Distance to the site's neighbours and density of states near the Fermi level for a set of point defects in crystals that contain germanium

For 10 point defects in crystals that contain germanium, we calculated the distance to the site's neighbours and density of states near the Fermi level with PBEsol, using GPAW 26.7.0, and collect the results in the following table.

```
crystal     crystal structure                                           defect  mean distance to neighbours (Å)  DOS within 0.4 eV of the Fermi level (states/eV per atom)
MgScGe2                  Amm2                                         14.3% Na                             2.95                                                        0.4
In2GeTe4                    –                                    25% Cl, sheet                             3.03                                                        0.4
Ge5Sn                    Imm2  20% As, +1.6% biaxial strain in the (100) plane                             2.61                                                        0.4
GePb              zinc blende                                           25% Al                             2.52                                                        0.3
Pt2SiGe                Pmc2_1    25% Sb, +1% biaxial strain in the (001) plane                             2.81                                                        0.3
WGe2                   I4/mmm                       Sn-doped, cell of 27 atoms                             2.77                                                        0.3
Si3Ge2SnC2               Pmm2    25% Bi, +3% biaxial strain in the (001) plane                             2.71                                                        0.2
Ge3Sn                    P3m1                                          11.1% P                             2.51                                                        0.2
Si5Ge2C3                   Cm                                           10% Ga                             2.02                                                        0.1
Si3GeSnC3                P3m1                       In-doped, cell of 32 atoms                             2.22                                                        0.1
```

In most cases, a higher density of states near the Fermi level goes together with a larger distance to the site's neighbours. Ge5Sn with 20% As is an exception to this trend: its density of states near the Fermi level is higher than that of Pt2SiGe with 25% Sb (0.4 states/eV per atom against 0.3 states/eV per atom), yet its distance to the site's neighbours is smaller (2.61 Å against 2.81 Å). For the 3 crystals that contain carbon, the mean distance to the site's neighbours comes to 2.32 Å. The other crystals give a mean of 2.74 Å.